# Table of defect formation energy and gap between filled and empty levels for point defects in crystals that contain indium

For each of 8 point defects in crystals that contain indium, the file records the defect formation energy and gap between filled and empty levels as calculated with r2SCAN using VASP 6.6.1.

\begin{tabular}{lrrrr}
\hline
crystal & crystal structure & defect & defect formation energy (eV) & gap between filled and empty levels (eV) \\
\hline
In2O3 & Pbcn & Li interstitial, cell of 41 atoms & 0.4 & 0.00 \\
InB4Sb4P & I-4 & Sb vacancy, cell of 29 atoms & 1.6 & 0.00 \\
GaInSbP & Pmm2 & Li interstitial, cell of 33 atoms & -0.2 & 0.00 \\
Sc8Al2GaInN12 & P-1 & N vacancy (site 6 of 6), cell of 23 atoms & 4.8 & 0.00 \\
AgInTe2 & P-4m2 & Te vacancy, cell of 31 atoms & 2.1 & 0.37 \\
GaIn3SbP3 & R3m & Sb-on-Ga antisite, cell of 32 atoms & 1.9 & 0.72 \\
InAlN2 & I-42d & Al-on-In antisite, cell of 32 atoms & -2.5 & 1.98 \\
AlGa2InO6 & R3 & O vacancy (site 1 of 2), cell of 39 atoms & 4.6 & 2.59 \\
\hline
\end{tabular}

Sorting by defect formation energy does not bring the values of gap between filled and empty levels into any recognisable order. Taking only the 3 crystals that contain aluminium, the mean gap between filled and empty levels comes to 1.52 eV. The other crystals give a mean of 0.22 eV.

Only neutral defects are included. Their energies are for atoms exchanged with the pure elements.